### Calculated density of states near the Fermi level and work function for films with (11-20) faces

Calculated values only: density of states near the Fermi level and work function of 7 films with (11-20) faces, obtained with VASP 6.6.1 at the r2SCAN+D3(BJ) level. The crystal structures were relaxed beforehand with PBEsol.

```
crystal             crystal structure                     film  DOS within 0.2 eV of the Fermi level (states/eV per atom)  work function (eV)
AlInSbN(11-20)                   P3m1                    9.7 Å                                                        0.1                4.47
GaInSbN(11-20)                    R3m                    9.7 Å                                                        0.1                4.36
InSb2P3(11-20)                  P-6m2                    9.2 Å                                                        0.3                4.42
In2AsP(11-20)                       –  10 Å, In at the surface                                                        0.5                4.65
Sr2N(11-20)                      R-3m                    5.7 Å                                                        0.6                2.23
In6Sb4As5P5(11-20)                  –  10 Å, Sb at the surface                                                        0.6                4.79
Ba3NaN(11-20)                P6_3/mmc                   12.5 Å                                                        0.8                2.59
```

Between Sr2N(11-20) (2.23 eV) and In6Sb4As5P5(11-20) (4.79 eV) lies the whole spread of work function in this table. For these entries, density of states near the Fermi level and work function appear unrelated. Splitting the table, the 4 crystals that contain antimony give a mean work function of 4.51 eV, and the remaining ones 3.16 eV.